# Calculated volume per atom, minimum optical phonon frequency, elastic constant C33 and elastic constant C12 for crystals that contain gallium

For 13 crystals that contain gallium, the volume per atom, minimum optical phonon frequency, elastic constant C33 and elastic constant C12 were calculated with PET-MAD-S 1.6 using UPET, and the table gives the results.

```
crystal      structure  volume per atom (Å³)  min. optical phonon at Γ (cm⁻¹)  C33 (GPa)  C12 (GPa)
ScAl2GaN4         P4mm                  9.38                            151.6     380.41       46.2
Al5GaN6           P31m                 10.58                            211.7     366.85      119.9
GaCu2           I4/mmm                 12.55                            167.3     164.09      123.0
Ga5SbAs2N4        P3m1                 15.42                             23.8     118.54       85.8
Ga2Pd           I4/mcm                 16.14                             75.2     149.05      105.6
LiGaS2           I-42d                 20.00                            120.2      66.47       30.5
GaAgSn             R3m                 21.00                             32.4      85.94       52.8
Ga2In2As3F3         R3                 22.21                             21.1      35.76       40.6
Ga2BSb2As         P3m1                 23.10                             49.0     152.27       34.0
Al4GaSbAs4         R3m                 24.05                             43.5     131.50       40.0
Ga5Sb4N            I-4                 24.19                             70.3      94.82       34.1
AlGa2SbAs2       I-4m2                 24.78                             69.5      94.88       23.3
CaGa2Sb2          R-3m                 28.03                             59.3      61.35       25.0
```

Where the elastic constant C12 is higher, the volume per atom is usually smaller. The tendency fails for Ga2Pd and ScAl2GaN4. Although Ga2Pd has the higher elastic constant C12, 105.6 GPa against 46.2 GPa, its volume per atom of 16.14 Å³ is larger than the 9.38 Å³ of ScAl2GaN4. A mean volume per atom of 23.26 Å³ holds for the 6 crystals that contain antimony. The remaining ones average 15.98 Å³.